Band gap and effective electron mass of crystals of space group P4/m

Here we have 9 crystals of space group P4/m, and for each one the table lists the band gap and effective electron mass, all calculated with r2SCAN in VASP 6.6.1. One thing to keep in mind is that the structures were relaxed beforehand with a different method, PBEsol.

| crystal | band gap (eV) | electron mass (mₑ) |
|---|---|---|
| Sr4ZrHf3O12 | 4.57 | 0.66 |
| Sr2HfSnO6 | 4.25 | 0.48 |
| Sr2ZrHfO6 | 4.02 | 0.53 |
| Sr2HfTiO6 | 2.91 | 0.71 |
| Li2TaNbO6 | 2.48 | 0.47 |
| Li2WGeO6 | 2.08 | 0.40 |
| Sr2HfPbO6 | 2.03 | 0.36 |
| Li2TiWO6 | 1.86 | 0.51 |
| Li2WPbO6 | 0.49 | 0.21 |

There's a trend here: go to a larger band gap and the effective electron mass tends to be larger too. One exception is Sr2HfSnO6 against Sr2HfTiO6: Sr2HfSnO6 has the larger band gap (4.25 eV against 2.91 eV), yet its effective electron mass is smaller, 0.48 mₑ against 0.71 mₑ.

Averaging the band gap over the 3 crystals that contain tungsten gives 1.48 eV. Over the others it gives 3.38 eV. Of all the crystals here, Sr4ZrHf3O12 gives the largest band gap, 4.57 eV, and Li2WPbO6 the smallest band gap, 0.49 eV.